## Calculated mean nearest-neighbour distances of crystals of space group I4mm

For 13 crystals of space group I4mm we computed the mean nearest-neighbour distances at the PET-MAD-S 1.6 level in UPET 0.3.1. The results are given in the following table. The mean atomic mass needs no calculation of this kind, since the formula fixes it.

```
crystal	mean nearest-neighbour distance (Å)	mean atomic mass (u)
ZnSnPb3S5	2.56	96.60
Cs4Ca4SbAs2P	3.23	82.88
BaCu2AsP	2.56	74.06
BaNi2AsP	2.49	72.12
Cs2PtClF5	2.28	65.70
LaRuSi3	2.51	64.85
LaYCuS4	2.49	59.94
Sr2CaHf2O7	2.16	57.02
SrCdSi3	2.70	56.86
TiTaNb5N7	2.16	56.53
Ba3CaCl4F4	2.69	55.82
Na4MgTe2BrCl	2.77	54.09
ScAlInN3	2.07	38.13
```

The mean nearest-neighbour distance does not follow the mean atomic mass in any obvious way here. The mean atomic mass barely differs between Sr2CaHf2O7 (57.02 u) and SrCdSi3 (56.86 u), yet the mean nearest-neighbour distance is 2.16 Å for the first and 2.70 Å for the second.